Crystals that contain gallium compared by elastic constant C33, Young's modulus and mean nearest-neighbour distance

We calculated the elastic constant C33, Young's modulus and mean nearest-neighbour distance of 13 crystals that contain gallium with PBEsol in VASP, and the results are listed below. These results do not show whether each crystal can be made. Some of them exist only on paper so far.

\begin{tabular}{lrrr}
\hline
crystal & C33 (GPa) & Young's modulus (GPa) & mean nearest-neighbour distance (Å) \\
\hline
MgGaInSe4 (R3m) & 60.79 & 43 & 2.532 \\
GaAgSe2 (I-42d) & 71.31 & 51 & 2.470 \\
Ga3In2As4P (I-4m2) & 99.98 & 92 & 2.487 \\
Al2Ga2InAs5 (I-4m2) & 101.33 & 95 & 2.478 \\
Ga2InP3 (I-4m2) & 120.29 & 111 & 2.394 \\
Ga3InP4 (P-4m2) & 123.99 & 116 & 2.384 \\
Ga3In2P5 (R3m) & 155.69 & 106 & 2.399 \\
GaCuAg (P3m1) & 191.99 & 77 & 2.602 \\
AlGaNiPd (P4mm) & 201.15 & 144 & 2.523 \\
Al2GaP2N (P3m1) & 231.75 & 133 & 2.152 \\
Zr2GaC (P6\_3/mmc) & 235.66 & 227 & 2.452 \\
Cr2Ga (I4/mmm) & 302.57 & 274 & 2.438 \\
Sc2Al2GaN5 (R-3m) & 523.42 & 393 & 2.115 \\
\hline
\end{tabular}

As a rule of thumb, the elastic constant C33 tends to be higher where the Young's modulus is higher. There are exceptions. Not every crystal fits, though. Ga2InP3 has a higher Young's modulus than GaCuAg (111 GPa against 77 GPa), yet a lower elastic constant C33 (120.29 GPa against 191.99 GPa). If we split the table, the 6 crystals that contain indium come to a mean Young's modulus of 94 GPa, against 186 GPa for all others.